### Worked example with germanium-doped crystals and their maximum gap near the Fermi level and distance to the site's neighbours

Each row of the table below is one of 13 germanium-doped crystals. The columns give the maximum gap near the Fermi level and distance to the site's neighbours, which we calculated with r2SCAN+rVV10 in the unnamed code.

| crystal | crystal structure | defect | max. gap near the Fermi level (eV) | mean distance to neighbours (Å) |
|---|---|---|---|---|
| AlGa2In3N6 | Cm | Ge-doped, cell of 36 atoms | 0.9 | 1.90 |
| YGaO3 | Pnma | Ge-doped, cell of 40 atoms | 4.1 | 2.01 |
| In2S3 | R-3c | Ge-doped, cell of 30 atoms | 0.5 | 2.72 |
| GaCdSbS | R3m | Ge-doped, cell of 28 atoms | 0.5 | 2.58 |
| Cd2Si2As3P | C2 | Ge-doped, cell of 32 atoms | 0.8 | 2.49 |
| NbInO4 | P2/c | Ge-doped, cell of 24 atoms | 3.2 | 2.01 |
| GaAlAs2 | Pmn2_1 | Ge-doped, cell of 32 atoms | 1.5 | 2.43 |
| InAlN2 | P3m1 | Ge-doped, +1.5% biaxial strain in the (0001) plane, cell of 36 atoms | 1.5 | 1.90 |
| Al3As2P | P3m1 | Ge-doped, cell of 24 atoms | 1.4 | 2.45 |
| ZnS | P6_3mc | Ge-doped, cell of 32 atoms | 1.3 | 2.55 |
| Al2Ga2As3P | R3m | Ge-doped, cell of 32 atoms | 0.9 | 2.45 |
| SnSb4Se7 | P-3m1 | Ge-doped, cell of 48 atoms | 0.2 | 2.89 |
| LaNbO4 | I4_1/a | Ge-doped, cell of 48 atoms | 4.5 | 1.78 |

As a rule, a larger distance to the site's neighbours went along with a smaller maximum gap near the Fermi level in this table. The rule was a tendency, and it had exceptions. Not all crystals followed this. Compared with Ge-doped AlGa2In3N6, Ge-doped GaAlAs2 had a larger distance to the site's neighbours, 2.43 Å against 1.90 Å, and still a larger maximum gap near the Fermi level, 1.5 eV against 0.9 eV. The largest distance to the site's neighbours in the table belonged to Ge-doped SnSb4Se7, with 2.89 Å, and the smallest to Ge-doped LaNbO4, with 1.78 Å.